What follows is a table of volume per atom and density for 7 crystals of space group P1, computed with PBE in the unnamed plane-wave code. The mean atomic mass is fixed by the formula, so it is not something the calculations produced.

```
crystal      volume per atom (Å³)  density (g/cm³)  mean atomic mass (u)
In8O11                       13.8             6.92                  57.6
Ba2V3Tl5O12                  23.0             5.38                  74.6
As                           27.1             4.59                  74.9
Rb                           94.9             1.50                  85.5
SnTe                         48.3             4.23                 123.2
Ta10NbAl4W                   17.5            13.03                 137.1
Pt3RhRuOs11                  14.5            20.69                 180.1
```

As a rough guide, the crystals whose density is higher are mostly the ones whose volume per atom is smaller. The tendency does not hold for Ta10NbAl4W and In8O11. Although Ta10NbAl4W has a higher density (13.03 g/cm³ against 6.92 g/cm³), its volume per atom (17.5 Å³) is larger than that of In8O11 (13.8 Å³). The reason Ta10NbAl4W ends up denser than In8O11, despite more room per atom, is the mass of its atoms. They average 137.1 u, while those of In8O11 average 57.6 u. Density is simply mean atomic mass over volume per atom, and here the mass wins. Pt3RhRuOs11 has the highest density in the table, at 20.69 g/cm³. The lowest density belongs to Rb, at 1.50 g/cm³. The volumes from PBE are usually a little larger than measured, which puts the densities a little too low.